The following table gives the surface energy and electron affinity of 15 films with (100) faces. Every value in it was calculated with PBEsol in SIESTA 5.4.2.

```
crystal          crystal structure    film  surface energy (J/m²)  electron affinity (eV)
SnSiO4(100)                 Pmn2_1   4.4 Å                   1.86                   6.813
SnO2(100)                     Pbcn   7.2 Å                   1.76                   6.689
VBS4(100)                      I-4   5.0 Å                   0.00                   5.389
ZrHfSe4(100)                 I-4m2  10.5 Å                   0.35                   5.248
TeSe5(100)                      C2  15.8 Å                   0.48                   5.117
AlGa2AsP2(100)               I-4m2   5.9 Å                   0.93                   4.986
SiO2(100)                   rutile   6.4 Å                   1.58                   4.237
Cs2SnBrCl5(100)               I4mm   7.4 Å                   0.14                   4.229
MgZnF4(100)                P-42_1m   9.5 Å                   0.80                   3.868
ZrO2(100)                 P4_2/mnm  12.3 Å                   1.28                   3.816
LiLaBi2(100)                P4/nmm   4.5 Å                   0.77                   3.717
MgZn3O4(100)                  Imm2   5.2 Å                   1.42                   3.560
Sc3In2N5(100)                 C2/m  18.6 Å                   3.07                   3.301
MgF2(100)                   rutile   6.9 Å                   0.88                   2.791
K2Na3Cl5(100)               I4/mmm   6.3 Å                   0.34                   1.189
```

The electron affinity ranges from 1.189 eV for K2Na3Cl5(100) up to 6.813 eV for SnSiO4(100). In this set, the surface energy and the electron affinity appear to vary independently of each other. The mean electron affinity is 5.910 eV for the 3 crystals that contain tin and 3.935 eV for all others.